Calculations with PBEsol in Quantum ESPRESSO gave the volume per atom, formation energy and effective electron mass of 7 crystals of space group Amm2. These values are collected in the table.

```
crystal    volume per atom (Å³)  formation energy (eV/atom)  electron mass (mₑ)
Zr3HfO8                   11.00                      -3.542                 0.8
BaSrTi2O6                 12.28                      -3.248                 0.6
SrCaHf2O6                 12.68                      -3.384                 0.7
BaZr2SnO6                 14.55                      -2.942                 0.7
Li4Si2PN3                 16.20                      -0.277                 0.3
Al4AsP3                   21.02                      -0.538                 0.3
Al4As3P                   22.25                      -0.466                 0.3
```

- Crystals with a higher formation energy mostly have a larger volume per atom as well.
- Check BaSrTi2O6 and SrCaHf2O6 for yourself. BaSrTi2O6 has the higher formation energy (-3.248 eV/atom, against -3.384 eV/atom for SrCaHf2O6), yet its volume per atom (12.28 Å³) is smaller than that of SrCaHf2O6 (12.68 Å³).
- The volume per atom is largest for Al4As3P and smallest for Zr3HfO8. The values are 22.25 Å³ and 11.00 Å³.